For 13 crystals of space group P4/mmm I computed the density of states near the Fermi level, c-axis Drude plasma energy and c-axis product of resistivity and mean free path using r2SCAN as implemented in the unnamed code. The values are collected below.

```
crystal   DOS within 0.2 eV of the Fermi level (states/eV per atom)  c-axis Drude plasma energy (eV)  c-axis product of resistivity and mean free path (×10⁻¹⁶ Ω m²)
Cu2AgRu                                                       0.520                            6.899                                                           6.457
Cu5Ag                                                         0.286                            8.647                                                           7.839
In2Cu                                                         0.332                            9.113                                                           8.362
InCuSn2                                                       0.407                            8.807                                                           8.888
ZrTaGe2                                                       0.497                            4.777                                                          12.166
Lu2Y2O                                                        1.099                            3.496                                                          13.129
AlRu3W2                                                       0.766                            4.418                                                          13.716
AlCo2Mo                                                       0.381                            4.440                                                          14.179
La2CuAg                                                       0.893                            4.209                                                          15.473
La2CdCu                                                       0.914                            3.992                                                          15.606
Ti3AlRu2                                                      0.604                            3.146                                                          16.441
Ti2GaMo                                                       0.612                            3.545                                                          17.091
InMo3                                                         0.597                            3.129                                                          17.822
```

Lu2Y2O has the highest density of states near the Fermi level in the table, 1.099 states/eV per atom, and Cu5Ag the lowest, 0.286 states/eV per atom. Crystals with a higher c-axis Drude plasma energy mostly have a lower density of states near the Fermi level, though not without exceptions.

La2CuAg does not fit this: its c-axis Drude plasma energy is higher than that of InMo3 (4.209 eV against 3.129 eV), yet its density of states near the Fermi level is higher (0.893 states/eV per atom against 0.597 states/eV per atom). I note that AlRu3W2 and AlCo2Mo share nearly the same c-axis Drude plasma energy (4.418 eV, 4.440 eV) but differ clearly in density of states near the Fermi level (0.766 states/eV per atom, 0.381 states/eV per atom).